The table lists the mean nearest-neighbour distance and elastic constant C13 of 6 crystals that contain tin, which I calculated with PBEsol in VASP 6.6.1.

```
crystal             mean nearest-neighbour distance (Å)  C13 (GPa)
SnPb2Se2S (I4mm)                                 2.9460         13
CdAg2SnTe4 (I-42m)                               2.7518         39
HfSnSe4 (I-4)                                    2.5205         15
ZnSnAs2 (I-42d)                                  2.4953         47
LiAgSnN2 (P-4m2)                                 2.1578         56
TiSi2SnO8 (I-4m2)                                1.7009        155
```

Crystals with a larger mean nearest-neighbour distance mostly have a lower elastic constant C13. This does not hold for CdAg2SnTe4 and HfSnSe4. With 2.7518 Å against 2.5205 Å, CdAg2SnTe4 has the larger mean nearest-neighbour distance, yet its elastic constant C13 is higher: 39 GPa against 15 GPa. Of all entries, SnPb2Se2S shows the largest mean nearest-neighbour distance, at 2.9460 Å, while the smallest mean nearest-neighbour distance belongs to TiSi2SnO8, at 1.7009 Å.